For 12 crystals of space group P4/mmm that contain nitrogen, the formation energy, lattice parameter c and volume per atom were calculated with rev-vdW-DF2, using CP2K. The results are gathered in the table below.

```
crystal,formation energy (eV/atom),c (Å),volume per atom (Å³)
TiMoN2,-1.1442,4.299,9.86
TiNbN2,-1.5823,4.343,10.23
HfTiN2,-2.0087,4.386,10.63
ScGaN2,-1.1022,4.433,10.73
ZrTiN2,-1.9453,4.430,10.89
ZrNbN2,-1.6178,4.499,11.34
ZrSiN2,-0.7426,4.538,11.44
ZrNbCN,-1.1578,4.517,11.83
ZrHfN2,-2.0301,4.560,11.83
LuScN2,-2.1181,4.612,12.31
HfInN2,-0.7599,4.712,12.59
YScN2,-2.0141,4.706,13.11
```

No clear connection between the volume per atom and the formation energy can be seen among the crystals listed. The formation energy ranges from −2.1181 eV/atom for LuScN2 to −0.7426 eV/atom for ZrSiN2. HfTiN2 and ScGaN2 have nearly the same volume per atom (10.63 Å³ and 10.73 Å³), but clearly different formation energies: −2.0087 eV/atom and −1.1022 eV/atom.